## Computed volumes per atom for crystals of the CsCl type

For 8 crystals of the CsCl type, the table lists volumes per atom. These are calculated values, obtained with RPBE in GPAW 26.7.0. I worked out the mean atomic mass from each formula, so it isn't a product of the calculations.

| crystal | mean atomic mass (u) | volume per atom (Å³) |
|---|---|---|
| AlO | 21 | 10.88 |
| CuO | 40 | 9.54 |
| GaF | 44 | 16.30 |
| TiNi | 53 | 14.03 |
| AlRu | 64 | 13.83 |
| SnS | 75 | 23.06 |
| LiHg | 104 | 20.10 |
| YHg | 145 | 26.81 |

Broadly, the larger the volume per atom, the higher the mean atomic mass, though the rule is not strict. GaF has a larger volume per atom than AlRu (16.30 Å³ against 13.83 Å³), but its mean atomic mass, 44 u, is lower than that of AlRu, 64 u.